Calculated minimum direct gaps of crystals that contain indium

We calculate the minimum direct gaps of 9 crystals that contain indium with HSEsol, using VASP 6.6.1, and collect the results in the table below. A separate PBEsol relaxation fixed the crystal structures before this step. The column with the mean atomic mass follows from the formula and does not depend on the calculations.

```
crystal	minimum direct gap (eV)	mean atomic mass (u)
Ga2InAs3 (P3m1)	0.610	79.84
AlIn3Sb4 (P3m1)	0.713	107.31
AlIn3As4 (P3m1)	0.809	83.89
InCuW2O8 (P2)	1.537	56.17
AlIn3P4 (P3m1)	1.880	61.92
InAgO2 (P6_3/mmc)	2.506	63.67
ScInAg2O4 (P-3m1)	3.118	54.94
LuIn2BiO6 (P-3m1)	3.239	70.96
YGa2InO6 (P-3m1)	3.785	43.92
```

You can see a tendency for the mean atomic mass to be lower where the minimum direct gap is larger. The tendency breaks for LuIn2BiO6 and InCuW2O8. With 3.239 eV against 1.537 eV, the minimum direct gap of LuIn2BiO6 is larger, yet its mean atomic mass (70.96 u) is higher than that of InCuW2O8 (56.17 u). YGa2InO6 has the largest minimum direct gap in the table, 3.785 eV, and Ga2InAs3 has the smallest, 0.610 eV.